revPBE+D3(BJ) calculations in CP2K 2026.2 supplied the density, mean nearest-neighbour distance and band gap of the 14 crystals of two elements in the following table. The column of mean atomic mass derives from the formula alone, not from the calculations.

```
crystal             density (g/cm³)  mean nearest-neighbour distance (Å)  band gap (eV)  mean atomic mass (u)
CO2 (Ima2)                     2.59                                1.395           7.05                 14.67
SiO2 (Ima2)                    1.91                                1.613           5.89                 20.03
GeO2 (Ima2)                    3.08                                1.755           3.59                 34.88
BN (WC type)                   3.59                                1.795           0.00                 12.41
SnC3 (P-6m2)                   4.37                                1.855           0.00                 38.69
ZnO (zinc blende)              5.58                                1.989           0.75                 40.69
MgO (rock salt)                3.55                                2.112           4.66                 20.15
In2O (Pn-3m)                   6.18                                2.205           0.00                 81.88
CaF2 (fluorite)                3.08                                2.391           7.35                 26.02
GaAs (zinc blende)             5.31                                2.449           0.54                 72.32
CdCl2 (R-3m)                   4.13                                2.656           3.49                 61.10
HgSe (wurtzite)                7.91                                2.670           0.00                139.78
SrS (rock salt)                3.71                                2.992           2.51                 59.84
KI (rock salt)                 3.17                                3.517           4.25                 83.00
```

Replacing one element by the next member down its group lowers the band gap each time (CO2 7.05 eV, SiO2 5.89 eV, GeO2 3.59 eV). On the whole, the band gap is smaller where the density is higher. A departure from this is found for ZnO and BN. Although the density of ZnO is higher (5.58 g/cm³ versus 3.59 g/cm³), its band gap is larger (0.75 eV versus 0.00 eV). A further exception is MgO: its density of 3.55 g/cm³ is higher than the 3.08 g/cm³ of GeO2, yet its band gap of 4.66 eV is larger than the 3.59 eV of GeO2. The density hardly separates BN (3.59 g/cm³) from MgO (3.55 g/cm³), yet the band gap does, at 0.00 eV and 4.66 eV.

Band gaps calculated with revPBE+D3(BJ) are usually smaller than measured ones.